Volume per atom and net spin moment per atom of crystals that contain chromium

Table 1 lists the volume per atom and net spin moment per atom of 8 crystals that contain chromium, calculated at the PBEsol level with GPAW 26.7.0.

```
crystal      structure  volume per atom (Å³)  net moment per atom (μB)
ScCrFeCoO6          R3                   9.8                      0.80
Zn2CrGe2          Imm2                  16.1                      0.36
CrCl2             Pnn2                  21.3                      0.00
ZnCrF6             R-3                  12.0                      0.25
Cr2Cu2AsP         P4mm                  12.8                      0.02
HfCr           WC type                  17.3                      1.05
CrRh3       Cu3Au type                  13.2                      0.29
CrGaF5            Immm                  13.1                      0.57
```

In the present data, volume per atom and net spin moment per atom vary largely independently of each other. The volume per atom ranges from 9.8 Å³ for ScCrFeCoO6 to 21.3 Å³ for CrCl2.